# Calculated formation energy, volume per atom and density for crystals of four elements

For 16 crystals of four elements, the formation energy, volume per atom and density were obtained from PBE calculations carried out in VASP, and the results are compiled below. Unlike the other quantities, the mean atomic mass is fixed by the chemical formula and requires no calculation.

```
crystal,structure,formation energy (eV/atom),mean atomic mass (u),volume per atom (Å³),density (g/cm³)
ZrNbSi2O8,P1,-2.7397,30.69,23.222,2.195
Al3AsP2O12,C2,-2.4366,22.77,14.041,2.692
Al4SbP2N,P-4m2,-0.4248,38.21,19.446,3.262
Na2Sb2SeS3,Imm2,-0.6232,58.08,23.328,4.134
CaIn2AsP,P6_3mc,-0.5979,75.12,26.483,4.710
Zn4TeSeS2,R3m,-0.6448,66.53,23.277,4.746
Ca2VRhO6,P4/mmm,-2.1394,33.00,11.537,4.750
ZrWO4F2,Pmmm,-2.6447,47.13,16.189,4.834
InBAsP,Pmm2,0.1390,57.88,19.400,4.954
BaTiAl2O6,Imm2,-2.7473,33.52,11.102,5.013
MgCu2GeTe4,I-4,-0.2677,91.80,29.322,5.199
Ba8Pb2AsP,Amm2,-0.5837,134.91,42.663,5.251
Sr2ZrHfO6,R3m,-3.3260,54.09,14.397,6.239
V2CoRuSi2,Pmn2_1,-0.5200,53.01,12.941,6.802
ZnCdCu8O10,R-3m,-0.5442,42.31,10.024,7.008
HfTiNb2Ge8,C222,-0.3785,82.77,16.743,8.209
```

Among the crystals listed, Ba8Pb2AsP exhibits the largest volume per atom, at 42.663 Å³, while ZnCdCu8O10 exhibits the smallest, at 10.024 Å³. Crystals with a larger volume per atom tend to show a higher mean atomic mass as well. An exception is provided by ZrNbSi2O8 and V2CoRuSi2: ZrNbSi2O8 has the larger volume per atom (23.222 Å³ against 12.941 Å³), yet its mean atomic mass is lower (30.69 u against 53.01 u). A further exception was found for Al3AsP2O12 and ZnCdCu8O10. The larger volume per atom was obtained for Al3AsP2O12 (14.041 Å³ against 10.024 Å³), yet its mean atomic mass (22.77 u) is lower than that of ZnCdCu8O10 (42.31 u).